The mean nearest-neighbour distance, net spin moment per atom and band gap of 10 crystals that contain oxygen are given in the table. All of them were obtained from calculations with r2SCAN in GPAW.

```json
[
  {"crystal": "Sr2TiRuO6", "structure": "P4/mmm", "mean nearest-neighbour distance (Å)": 2.114, "net moment per atom (μB)": 0.2, "band gap (eV)": 0.000},
  {"crystal": "Nb3VO8", "structure": "Cmmm", "mean nearest-neighbour distance (Å)": 1.997, "net moment per atom (μB)": 0.3, "band gap (eV)": 0.000},
  {"crystal": "HfVO4", "structure": "P-4m2", "mean nearest-neighbour distance (Å)": 1.976, "net moment per atom (μB)": 0.2, "band gap (eV)": 0.000},
  {"crystal": "TaVO4", "structure": "I4_1md", "mean nearest-neighbour distance (Å)": 1.965, "net moment per atom (μB)": 0.3, "band gap (eV)": 0.459},
  {"crystal": "CoO", "structure": "rock salt", "mean nearest-neighbour distance (Å)": 2.109, "net moment per atom (μB)": 1.5, "band gap (eV)": 0.000},
  {"crystal": "Ca2Mn3O8", "structure": "C2/m", "mean nearest-neighbour distance (Å)": 1.946, "net moment per atom (μB)": 0.7, "band gap (eV)": 1.960},
  {"crystal": "AlFeO3", "structure": "R3c", "mean nearest-neighbour distance (Å)": 1.893, "net moment per atom (μB)": 1.0, "band gap (eV)": 1.234},
  {"crystal": "YTiAl2O6", "structure": "R3", "mean nearest-neighbour distance (Å)": 1.956, "net moment per atom (μB)": 0.1, "band gap (eV)": 0.791},
  {"crystal": "Sr2CuWO6", "structure": "Fm-3m", "mean nearest-neighbour distance (Å)": 2.103, "net moment per atom (μB)": 0.1, "band gap (eV)": 0.000},
  {"crystal": "LaVO3", "structure": "R-3c", "mean nearest-neighbour distance (Å)": 2.081, "net moment per atom (μB)": 0.4, "band gap (eV)": 0.000}
]
```

The band gap and the mean nearest-neighbour distance mostly move in opposite directions here, with a larger band gap usually meaning a smaller mean nearest-neighbour distance. The tendency does not hold for Ca2Mn3O8 and AlFeO3. Although Ca2Mn3O8 has a larger band gap (1.960 eV against 1.234 eV), its mean nearest-neighbour distance (1.946 Å) is larger than that of AlFeO3 (1.893 Å). The mean nearest-neighbour distance is largest for Sr2TiRuO6 (2.114 Å) and smallest for AlFeO3 (1.893 Å).